This report covers 14 crystals of three elements. Their band gaps were obtained from PBE0@PBE calculations carried out with GPAW. The crystal structures were relaxed beforehand with LDA, a different method from the one used for these values. The mean atomic mass is included for reference and is simply worked out from the formula of each crystal.

```
crystal  structure  mean atomic mass (u)  band gap (eV)
HfSnO4        Cmmm                    60           5.11
YTaO4         P2/c                    56           6.74
ZrHfO4        Pmmn                    56           6.95
HfSiO4        Cmmm                    45           4.54
MgSnO3         R-3                    38           5.32
InHO2       Pmn2_1                    37           4.61
Al2GaP3       P3m1                    36           2.85
GaAlN2         R3m                    31           4.86
LiBeAs      P4/nmm                    30           2.25
LiNbO3        C2/m                    30           6.14
Si3SnO8       C2/m                    28           6.39
SiGeO4        Cmmm                    27           6.13
SnC3O8        C2/m                    24           3.24
Si2N2O      Cmc2_1                    20           7.37
```

Taken side by side, the band gap and the mean atomic mass of these crystals scatter without a clear pattern. Averaged over the 11 crystals that contain oxygen, the band gap is 5.69 eV. For the remaining crystals the average is 3.32 eV. Among these crystals, LiBeAs has the smallest band gap, 2.25 eV, while Si2N2O has the largest band gap, 7.37 eV.